Table of elastic constant C11 and minimum optical phonon frequency for crystals that contain silicon

For 14 crystals that contain silicon, the elastic constant C11 and minimum optical phonon frequency were calculated with PBE using VASP, and the results are collected in the table below.

| crystal | C11 (GPa) | min. optical phonon at Γ (cm⁻¹) |
|---|---|---|
| CoPtSi (half-Heusler) | 344.75 | 222.66 |
| Si3Sn (R3m) | 132.53 | 76.72 |
| NbSiC2 (P3m1) | 339.09 | 84.45 |
| ZnHgSiTe4 (I-4) | 39.19 | 38.42 |
| Si5PbN8 (R-3m) | 509.77 | 120.74 |
| ZrSiS (P4/nmm) | 250.40 | 125.72 |
| TiSi4C5 (I-4m2) | 433.22 | 153.40 |
| Si2PbC3 (P3m1) | 317.91 | 101.24 |
| Si3Ge (P-4m2) | 169.65 | 124.88 |
| GaCuSi (half-Heusler) | 98.87 | 108.60 |
| Co3IrSi4 (R3) | 348.06 | 134.90 |
| GaMoSi (P3_212) | 335.34 | 108.67 |
| ZnAg2SiSe4 (I-4) | 69.86 | 25.44 |
| TiSi2C3 (I-4m2) | 393.69 | 213.85 |

Sorting the table by elastic constant C11 shows the minimum optical phonon frequency generally increasing as well, with some exceptions. Compare NbSiC2 with Si3Ge: the former has the higher elastic constant C11, at 339.09 GPa against 169.65 GPa, but its minimum optical phonon frequency of 84.45 cm⁻¹ is lower than the 124.88 cm⁻¹ of Si3Ge. In terms of elastic constant C11, the extremes are Si5PbN8 (509.77 GPa) and ZnHgSiTe4 (39.19 GPa).